### Density and maximum atomic spin moment of crystals that contain sodium

The table lists the calculated density and maximum atomic spin moment of 7 crystals that contain sodium, obtained with PBEsol in VASP 6.6.1.

| crystal | structure | density (g/cm³) | max. spin moment of an atom (μB) |
|---|---|---|---|
| NaMg14V | P-6m2 | 1.93 | 2.5 |
| K3NaCuCl6 | R-3m | 2.28 | 0.5 |
| Na2FeSnS4 | I-42m | 2.97 | 3.2 |
| NaV2O5 | Cmcm | 3.02 | 0.5 |
| Na4Cr2NiPdF14 | C2/m | 3.72 | 2.8 |
| NaSmO2 | P6_3/mmc | 4.79 | 5.0 |
| NaGdTi2O6 | I-42m | 5.60 | 6.8 |

The density broadly follows the maximum atomic spin moment: crystals whose maximum atomic spin moment is larger mostly have a higher density. Although the maximum atomic spin moment of NaMg14V is larger than that of NaV2O5 (2.5 μB against 0.5 μB), its density is lower (1.93 g/cm³ against 3.02 g/cm³). Whether each of these crystals can be made is not shown by such calculations. Some of them exist only on paper.